Table of Young's modulus, minimum optical phonon frequency, bulk modulus and maximum zone-centre phonon frequency without LO shift, crystals of four elements

Below are 9 crystals of four elements with their Young's modulus, minimum optical phonon frequency, bulk modulus and maximum zone-centre phonon frequency without LO shift. Each value was computed in MACE at the MACE-MPA-0 level.

```
crystal       structure  Young's modulus (GPa)  min. optical phonon at Γ (cm⁻¹)  bulk modulus (GPa)  max. phonon at Γ, no LO shift (cm⁻¹)
Sn4Te2SeS          P2/m                   52.6                              -50                43.3                                 141.9
Cs4CaPb3Br12      Im-3m                   22.2                              -29                19.9                                 180.6
AlGaIn5N7           R3m                  140.1                               42               124.5                                 722.0
Ti2NbVO8           Cmm2                  203.7                               43               165.4                                 762.6
YAlSi2O7           C2/m                  129.1                               53               139.4                                 985.0
Ni3PdSiGe        P2_1/m                  129.4                               80               170.3                                 353.9
FeCoW2O8             P2                  129.7                               88               135.0                                 820.1
ZrTiNbN3           P3m1                  301.8                              101               268.7                                 498.4
Ti6ZnAlC2        P4/mmm                  201.4                              110               139.8                                 579.4
```

In most cases, where the Young's modulus is higher, the bulk modulus is higher. Compare AlGaIn5N7 and YAlSi2O7. AlGaIn5N7 has the higher Young's modulus, 140.1 GPa against 129.1 GPa. Its bulk modulus, 124.5 GPa, is still lower than the 139.4 GPa of YAlSi2O7.

Ti6ZnAlC2 and Ni3PdSiGe are another exception. Ti6ZnAlC2 has the higher Young's modulus, 201.4 GPa against 129.4 GPa. Yet its bulk modulus is lower, 139.8 GPa against 170.3 GPa. The 3 crystals that contain titanium have a mean Young's modulus of 235.6 GPa. The rest average 100.5 GPa. Negative entries in the table are imaginary frequencies. Such a mode shows that the structure is not stable as given.